## Calculated ionisation energy and electron affinity for films that contain selenium

The table lists ionisation energy and electron affinity for 9 films that contain selenium, calculated with PW91 in SIESTA 5.4.2. Before these runs, each structure was relaxed with PBEsol.

| crystal | crystal structure | film | ionisation energy (eV) | electron affinity (eV) |
|---|---|---|---|---|
| CsRbSe(100) | P4/nmm | 5.7 Å | 2.48 | 0.46 |
| NaMo3Se3(0001) | P6_3/m | 8.9 Å | 4.30 | 4.25 |
| Pb5Se4S(110) | I4/mmm | 9.1 Å | 4.36 | 3.59 |
| OsSe2(001) | Pa-3 | 11.9 Å | 4.80 | 4.66 |
| Ca2Ge2Te3Se3(010) | Cm | 7.2 Å | 4.84 | 4.33 |
| LiAsSe2(010) | Cc | 10.8 Å | 5.14 | 4.31 |
| GaCuSe2(110) | I-42d | 5.9 Å | 5.29 | 4.62 |
| HgCdSe2(11-20) | P3m1 | 4.3 Å | 5.60 | 3.53 |
| MgSe(11-20) | wurtzite | 4.2 Å | 6.33 | 2.98 |

Between ionisation energy and electron affinity the table shows no evident link. Of all entries, MgSe(11-20) has the highest ionisation energy, 6.33 eV, and CsRbSe(100) the lowest ionisation energy, 2.48 eV.